We report the band gap, volume per atom and density of 7 crystals of space group P4_12_12. The values were obtained from PBE calculations in VASP. The mean atomic mass in the table is not a result of the calculations. It follows directly from the chemical formula.

```
crystal	band gap (eV)	volume per atom (Å³)	density (g/cm³)	mean atomic mass (u)
SiO2	5.51	15.2	2.18	20
MgS	2.84	22.3	2.10	28
SiC	0.56	10.5	3.18	20
GaSb	0.00	29.5	5.39	96
BeTe	1.32	22.8	4.98	68
BeS	2.43	14.6	2.34	21
ZnS	1.51	20.3	3.99	49
```

SiO2 shows the largest band gap, 5.51 eV. At the other end, GaSb has the smallest band gap, 0.00 eV. On the whole, the density and the band gap move in opposite directions, with a higher density mostly matching a smaller band gap. The tendency does not hold for SiO2 and MgS. Although SiO2 has a higher density, 2.18 g/cm³ compared with 2.10 g/cm³, its band gap of 5.51 eV is larger than the 2.84 eV of MgS.